Results for crystals of space group C2, band gap and volume per atom

This log entry collects the band gap and volume per atom of 11 crystals of space group C2, calculated at the PBEsol level in GPAW 26.7.0.

```
crystal         band gap (eV)  volume per atom (Å³)
Cu3AgHg2Sn2Te8          0.000                30.251
Cs2AlGaS4               3.150                30.156
Na4SiCS6                1.279                21.497
Ga2Cu2Se3S              0.260                20.879
CdAu3P6                 0.000                19.143
Ge4SnC                  0.000                18.640
Ti2SiO6                 3.740                16.836
WGe3O8                  0.689                16.342
SiGeSn2O8               2.653                15.684
LiAg3Sn2H4              0.000                14.117
LaYAg2W4O16             2.752                13.031
```

Although Cu3AgHg2Sn2Te8 and Cs2AlGaS4 hardly differ in volume per atom (30.251 Å³ versus 30.156 Å³), their band gap values, 0.000 eV and 3.150 eV, are clearly different. Knowing the volume per atom of a crystal here says little about its band gap. Those that contain oxygen, 4 in number, average a band gap of 2.458 eV. For the other crystals the mean is 0.670 eV.